### A table of defect formation energy and outward shift of the neighbours for germanium vacancies

In the table that follows, each of 11 germanium vacancies is listed with its defect formation energy and outward shift of the neighbours, as calculated in SevenNet with SevenNet-0.

| crystal | crystal structure | defect | defect formation energy (eV) | mean outward shift of neighbours (Å) |
|---|---|---|---|---|
| Si5Ge3 | Cm | Ge vacancy (site 3 of 3), cell of 31 atoms | 1.704 | -0.6 |
| SiGeSn2 | R3m | Ge vacancy, cell of 27 atoms | -0.278 | -0.5 |
| SiGe3Sn2 | P3m1 | Ge vacancy (next to 1 Ge and 3 Sn), cell of 23 atoms | 0.547 | -0.4 |
| Ge | P6_3/mmc | Ge vacancy, cell of 47 atoms | 1.012 | -0.3 |
| SiGe | R-3m | Ge vacancy, cell of 51 atoms | 2.203 | -0.3 |
| SiGe7 | Amm2 | Ge vacancy (site 1 of 5), cell of 31 atoms | 1.694 | -0.3 |
| Si7Ge3 | Imm2 | Ge vacancy (site 1 of 2), cell of 29 atoms | 2.421 | -0.3 |
| Si3Ge2 | R3m | Ge vacancy (site 3 of 4), cell of 29 atoms | 2.281 | -0.3 |
| Si11Ge | P3m1 | Ge vacancy, cell of 47 atoms | 2.361 | -0.2 |
| GeO2 | P3_221 | Ge vacancy, cell of 26 atoms | 6.817 | -0.2 |
| SiGe3O8 | C2/m | Ge vacancy (site 1 of 2), cell of 47 atoms | 11.534 | 0.1 |

There is a general tendency for the outward shift of the neighbours to be larger in crystals whose defect formation energy is higher, even if not every pair follows it. One exception is the Ge vacancy in Si5Ge3 compared with the Ge vacancy in SiGe3Sn2. Its defect formation energy of 1.704 eV exceeds the 0.547 eV of the Ge vacancy in SiGe3Sn2, while its outward shift of the neighbours of -0.6 Å is smaller than the -0.4 Å of the Ge vacancy in SiGe3Sn2.

The crystals the Ge vacancy in Si5Ge3 and the Ge vacancy in SiGe7 have nearly the same defect formation energy, 1.704 eV and 1.694 eV, yet their outward shift of the neighbours differs clearly: -0.6 Å against -0.3 Å. The defect formation energy is highest for the Ge vacancy in SiGe3O8, at 11.534 eV, and lowest for the Ge vacancy in SiGeSn2, at -0.278 eV. All defects considered here are neutral, and their energies are given for atoms exchanged with the pure elements.